### Gap between filled and empty levels and maximum atomic spin moment for a set of carbon-doped crystals

For 10 carbon-doped crystals, we collect here the gap between filled and empty levels and maximum atomic spin moment as obtained from LDA calculations carried out in SIESTA 5.4.2. Before these calculations, the crystal structures had been relaxed with PBE.

| crystal | crystal structure | defect | gap between filled and empty levels (eV) | max. spin moment of an atom (μB) |
|---|---|---|---|---|
| GeSn2N4 | Pm | C-doped, cell of 28 atoms | 0.25 | 0.7 |
| Mg2SiSnN4 | I-4 | C-doped, cell of 32 atoms | 0.28 | 0.6 |
| SiGe3N4O2 | P1 | C-doped, cell of 30 atoms | 0.77 | 0.6 |
| Ca2NCl | P-3m1 | C-doped, cell of 36 atoms | 0.20 | 0.6 |
| Li3N | P6/mmm | C-doped, +1% biaxial strain in the (0001) plane, cell of 32 atoms | 0.00 | 0.6 |
| Ge3N4 | P31c | C-doped, cell of 28 atoms | 0.00 | 0.6 |
| Si3N4 | P31c | C-doped, cell of 28 atoms | 0.22 | 0.5 |
| HfSi2N4 | Cc | C-doped, cell of 28 atoms | 0.30 | 0.5 |
| ScAlN2 | P3m1 | C-doped, cell of 36 atoms | 0.64 | 0.5 |
| Sc3AlGa2N6 | Cm | C-doped, cell of 36 atoms | 0.00 | 0.4 |

The gap between filled and empty levels does not follow the maximum atomic spin moment in any recognizable way across these crystals.